Results for crystals that contain cobalt: formation energy and bulk modulus

Scope: 9 crystals that contain cobalt. Quantities: formation energy and bulk modulus. Method: MACE-MPA-0, run in MACE.

```
crystal             formation energy (eV/atom)  bulk modulus (GPa)
Co3Cu (Cu3Au type)                       0.133              184.75
CoRu2W (P-6m2)                           0.124              299.74
LiTiCo6C2 (P4/mmm)                      −0.125              190.59
TaNb2CoRu8 (Cm)                         −0.141              257.43
AlFe2Co3 (P-3m1)                        −0.242              208.31
Ta2Co3PtRu2 (C2/m)                      −0.276              263.34
CoNiB2 (Pmn2_1)                         −0.309              263.99
Al5CoIr (Cm)                            −0.356              118.78
MnCoB2 (Pmn2_1)                         −0.433              228.88
```

Of all entries, Co3Cu has the highest formation energy (0.133 eV/atom). The lowest belongs to MnCoB2 (−0.433 eV/atom). No clear relation between the bulk modulus and the formation energy is apparent in these data.